For 10 crystals of space group C2 we computed the net spin moment per atom, band gap on the k-point mesh and volume per atom with PBE+U in VASP, and the results are collected in the table. Zero stands for any gap under 0.1 eV. The mean atomic mass in the table is not a result of the calculations but follows directly from the formula.

| crystal | net moment per atom (μB) | mean atomic mass (u) | gap on the k-point mesh (eV) | volume per atom (Å³) |
|---|---|---|---|---|
| BaScMn4O7 | 0.00 | 40 | 0.15 | 13.94 |
| Zn3Ni9O16 | 0.07 | 35 | 0.19 | 10.19 |
| Li5Ni5Cu2O12 | 0.29 | 27 | 0.20 | 9.03 |
| V2ZnCuO7 | 0.09 | 31 | 0.69 | 14.08 |
| CsMnSe2O8 | 0.00 | 39 | 1.09 | 18.86 |
| MgMn9Zn2O16 | 0.18 | 32 | 1.33 | 11.44 |
| CrFeAg2O4 | 0.08 | 48 | 1.63 | 12.70 |
| Sr8VGe2O14 | 0.04 | 45 | 1.86 | 15.49 |
| Co2SO5 | 0.00 | 29 | 2.30 | 12.95 |
| ZnFeS3O8 | 0.00 | 27 | 2.46 | 15.74 |

Crystals with a larger volume per atom tend to have a smaller net spin moment per atom, though this is not a strict rule. The tendency does not hold for Sr8VGe2O14 and Co2SO5. The volume per atom of Sr8VGe2O14 is larger, 15.49 Å³ compared with 12.95 Å³, but its net spin moment per atom, 0.04 μB, is larger than that of Co2SO5, 0.00 μB.